Using HSE12s in the unnamed plane-wave code, I worked out the band gap and volume per atom for 8 crystals of three elements, and these calculated values make up the table below.

| crystal | band gap (eV) | volume per atom (Å³) |
|---|---|---|
| Si4GeC3 (P-43m) | 0.0 | 12.5 |
| SrRuO3 (I4/mcm) | 0.0 | 11.8 |
| ScGa3C3 (P6_3/mmc) | 1.1 | 12.0 |
| SrPbO3 (I4/mcm) | 1.0 | 14.3 |
| AlInIr6 (P4/mmm) | 0.0 | 14.5 |
| SrTaO3 (I4/mcm) | 0.0 | 12.9 |
| ScAl3C3 (P6_3/mmc) | 0.8 | 11.5 |
| ScIn3C3 (P6_3/mmc) | 1.2 | 15.2 |

No clear trend links the volume per atom to the band gap in this set of results. In the series ScAl3C3 0.8 eV, ScGa3C3 1.1 eV, ScIn3C3 1.2 eV, only one element changes, moving down its group, and the band gap rises at each step. The 3 crystals that contain scandium have a mean band gap of 1.0 eV, whereas the others have a mean of 0.2 eV.